### A comparison of work function and density of states near the Fermi level among films with (001) faces

For 8 films with (001) faces, the work function and density of states near the Fermi level were calculated with PBE+D3(BJ) using CP2K 2026.2, and the results are collected in the following table. Before these calculations, the structures were relaxed with a different method, PBE.

```
crystal,crystal structure,film,work function (eV),DOS within 0.2 eV of the Fermi level (states/eV per atom)
MgAl2Cu(001),Cmcm,3.6 Å,4.1,0.83
InAs(001),rock salt,8.6 Å,4.7,0.64
CuSe2(001),Pnnm,9.5 Å,5.1,0.59
La2BC3(001),–,"13 Å, B at the surface",5.7,0.42
La2SiC3(001),–,"13 Å, Si at the surface",5.1,0.36
La2GeC3(001),–,"13 Å, Ge at the surface",4.9,0.34
Cu(001),fcc,10.9 Å,4.6,0.34
LaC2(001),–,"13 Å, C at the surface",3.9,0.32
```

The two ends of the range in work function are marked by La2BC3(001), with 5.7 eV, and by LaC2(001), with 3.9 eV. Neither a rising nor a falling tendency of the work function with the density of states near the Fermi level can be made out in these data.